# Calculated band gap, formation energy and mean nearest-neighbour distance for crystals that contain cadmium

Using PBEsol in VASP, we computed the band gap, formation energy and mean nearest-neighbour distance of 12 crystals that contain cadmium. The table summarizes these results.

| crystal | band gap (eV) | formation energy (eV/atom) | mean nearest-neighbour distance (Å) |
|---|---|---|---|
| MgSc2Al2CdO8 (Pm) | 2.897 | -2.924 | 1.945 |
| MnCdB4H16 (Cmm2) | 2.004 | -0.002 | 1.304 |
| Mg2ZnCdO4 (C2) | 1.835 | -1.980 | 2.106 |
| Zn2Cd2SeS3 (Fmm2) | 1.151 | -0.672 | 2.397 |
| Cd4HgTe5 (I-4) | 0.348 | -0.330 | 2.812 |
| ZnCd3Te2Se2 (P3m1) | 0.225 | -0.458 | 2.640 |
| Mg2ZnCd3O6 (P2/m) | 0.178 | -1.596 | 2.108 |
| Cd3Se2S (I4/mmm) | 0.000 | -0.481 | 2.737 |
| CdFe2Co4Si (R-3m) | 0.000 | -0.109 | 2.358 |
| MgCd2Cu3P4 (P-42m) | 0.000 | 0.015 | 2.420 |
| MgCd (P4/mmm) | 0.000 | -0.114 | 3.012 |
| Cd3PbSe4 (Pm-3m) | 0.000 | -0.451 | 2.878 |

Crystals with a larger band gap tend to have a smaller mean nearest-neighbour distance. The trend is not strict. An exception appears for Cd4HgTe5 and CdFe2Co4Si. Their band gaps are 0.348 eV and 0.000 eV, so the band gap of Cd4HgTe5 is larger. Their mean nearest-neighbour distances are 2.812 Å and 2.358 Å, so the mean nearest-neighbour distance of Cd4HgTe5 is larger.